## Calculated band gap and ionisation energy of films with (010) faces that contain chlorine

We calculated the band gap and ionisation energy of 18 films with (010) faces that contain chlorine with PBEsol, using GPAW. The results are given in the table.

```
crystal,crystal structure,film,band gap (eV),ionisation energy (eV)
AgBi2S3Cl(010),P2_1/m,7.9 Å,0.9,5.223
Na2MnCl4(010),Pbam,5.9 Å,1.8,5.077
Na2Ag3Cl5(010),C2/m,5.9 Å,2.0,5.367
Zn2NCl(010),Pna2_1,7.3 Å,2.2,6.280
TlBiCl4(010),Cmmm,5.1 Å,2.3,6.556
Li2AgCl3(010),Immm,13.1 Å,2.8,5.620
Sr2Ca2H7Cl(010),–,"14 Å, Cl at the surface",3.0,5.433
Sr2CN2Cl2(010),C2/m,8.5 Å,3.3,4.899
K3S2Cl3O7(010),–,"8 Å, S at the surface",3.4,6.159
ZnCl2(010),Pna2_1,7.8 Å,3.6,7.370
Cs3Rb3IBr2Cl3(010),Cmm2,8.7 Å,3.9,5.134
RbK5Cl6(010),C2/m,13.4 Å,4.4,5.848
Li4BrCl3(010),C2/m,7.3 Å,4.8,6.555
K3Na2Cl5(010),Immm,9.1 Å,5.0,6.318
KClO3(010),–,"8 Å, O at the surface",5.0,6.633
CsHClF(010),Ima2,3.4 Å,5.0,6.553
BaCl2(010),Pnma,7.0 Å,5.2,7.064
Ca2ClF3(010),–,"7 Å, Cl at the surface",6.0,8.025
```

At 6.0 eV, the band gap of Ca2ClF3(010) is the largest in the set. The band gap of AgBi2S3Cl(010) is the smallest, at 0.9 eV. There is a tendency for the ionisation energy to increase with the band gap.

Cs3Rb3IBr2Cl3(010) and Zn2NCl(010) go against this tendency. The band gap of Cs3Rb3IBr2Cl3(010) is larger (3.9 eV against 2.2 eV), yet its ionisation energy is lower (5.134 eV against 6.280 eV). Averaged over the 3 crystals that contain silver, the band gap is 1.9 eV. The other crystals average 3.9 eV.